Computed values: work function and mean nearest-neighbour distance of films with (11-20) faces that contain nitrogen

Here we look at 11 films with (11-20) faces that contain nitrogen. For each one, the table gives the work function and mean nearest-neighbour distance as calculated with PBEsol using the unnamed plane-wave code.

| crystal | crystal structure | film | work function (eV) | mean nearest-neighbour distance (Å) |
|---|---|---|---|---|
| Hf2AlN(11-20) | P6_3/mmc | 7.9 Å | 3.38 | 2.305 |
| Zr2Hf2CN3(11-20) | R3m | 4.8 Å | 3.40 | 2.182 |
| NbN(11-20) | WC type | 7.3 Å | 4.10 | 2.131 |
| TaNbN2(11-20) | P-6m2 | 8.9 Å | 4.06 | 2.102 |
| Ti4C3N(11-20) | R-3m | 4.5 Å | 3.95 | 2.086 |
| ZrTiNbN3(11-20) | P3m1 | 7.7 Å | 3.21 | 2.058 |
| Hf2CrCN2(11-20) | P3m1 | 7.9 Å | 3.51 | 2.046 |
| TaMoCN(11-20) | P-6m2 | 10.8 Å | 3.45 | 2.044 |
| GaInN2(11-20) | R-3m | 9.4 Å | 4.68 | 2.033 |
| Ti3NbCN3(11-20) | R3m | 7.6 Å | 3.39 | 2.027 |
| ZnMoN2(11-20) | P6_3/mmc | 7.2 Å | 3.93 | 1.921 |

Looking down the column, GaInN2(11-20) has the largest work function in the table (4.68 eV), while ZrTiNbN3(11-20) has the smallest (3.21 eV). In this set of crystals, the mean nearest-neighbour distance does not tell us much about the work function. The two show no clear connection. Look at GaInN2(11-20) next to Ti3NbCN3(11-20). Both have about the same mean nearest-neighbour distance (2.033 Å against 2.027 Å), but the work function is 4.68 eV for GaInN2(11-20) and 3.39 eV for Ti3NbCN3(11-20). If we average separately, the 3 crystals that contain hafnium reach a mean work function of 3.43 eV, and the rest reach 3.85 eV.